## Table of density, elastic constant C44 and elastic constant C33 for crystals that contain sulfur

Listed are 8 crystals that contain sulfur with their density, elastic constant C44 and elastic constant C33, each calculated with PBEsol in VASP.

| crystal | density (g/cm³) | C44 (GPa) | C33 (GPa) |
|---|---|---|---|
| Zn3Be2Se4S (I-4m2) | 4.78 | 46 | 108.62 |
| Zn2CdS3 (P6_3mc) | 4.47 | 22 | 136.20 |
| Ga2TeS2 (I4_1md) | 4.38 | 21 | 51.76 |
| CuS (wurtzite) | 4.72 | 21 | 167.97 |
| MgZnCd4S6 (P3m1) | 4.31 | 16 | 104.65 |
| MgCd2TeS2 (P3m1) | 4.51 | 12 | 82.53 |
| Mg3Te2S (P3m1) | 3.39 | 10 | 70.59 |
| LiInS2 (P3m1) | 3.45 | 10 | 49.59 |

- On the whole, the elastic constant C44 rises with the density, though not in every case.
- A counterexample is MgCd2TeS2, whose density of 4.51 g/cm³ is higher than the 4.38 g/cm³ of Ga2TeS2, while its elastic constant C44, 12 GPa, is lower than the 21 GPa found for Ga2TeS2.
- No crystal in the table exceeds the density of Zn3Be2Se4S (4.78 g/cm³), and none falls below that of Mg3Te2S (3.39 g/cm³).